Computed ionisation energy, surface energy relative to the bulk and H2 and minimum direct gap of films that contain germanium

The ionisation energy, surface energy relative to the bulk and H2 and minimum direct gap given here for 9 films that contain germanium were obtained by calculation, using PBEsol as implemented in VASP.

| crystal | crystal structure | film | ionisation energy (eV) | surface energy against bulk and H2 (J/m²) | minimum direct gap (eV) |
|---|---|---|---|---|---|
| Si5Ge(100) | Imm2 | 7.8 Å, H-capped | 4.675 | 0.2 | 1.08 |
| Si3Ge(010) | Pmc2_1 | 13.4 Å, H-capped | 4.356 | 0.2 | 0.58 |
| SiGe(11-20) | wurtzite | 3.9 Å, H-capped | 5.520 | 0.2 | 3.13 |
| SiGe2Sn(100) | Pmn2_1 | 10.3 Å, H-capped | 4.461 | 0.3 | 0.90 |
| Ge3Sn(10-10) | P-3m1 | 7.2 Å, H-capped | 4.413 | 0.3 | 0.61 |
| SiGe3(110) | C2/m | 3.8 Å, H-capped | 5.451 | 0.3 | 2.64 |
| SiGe4Sn(010) | Imm2 | 6.2 Å, H-capped | 4.466 | 0.3 | 0.95 |
| SiGe3Sn2(100) | Imm2 | 6.3 Å, H-capped | 4.506 | 0.3 | 0.71 |
| GeSn(11-20) | wurtzite | 8.6 Å, H-capped | 4.665 | 0.4 | 1.12 |

Of all crystals in the table, SiGe(11-20) has the largest minimum direct gap (3.13 eV) and Si3Ge(010) the smallest (0.58 eV). The ionisation energy and the minimum direct gap tend to go together in this table: a higher ionisation energy usually comes with a larger minimum direct gap.

Si5Ge(100) and GeSn(11-20) go against this tendency. The ionisation energy of Si5Ge(100) (4.675 eV) is higher than that of GeSn(11-20) (4.665 eV), yet its minimum direct gap (1.08 eV) is smaller than the minimum direct gap of GeSn(11-20) (1.12 eV). For the 5 crystals in the table that contain tin, the minimum direct gap averages 0.86 eV, while the remaining crystals average 1.86 eV.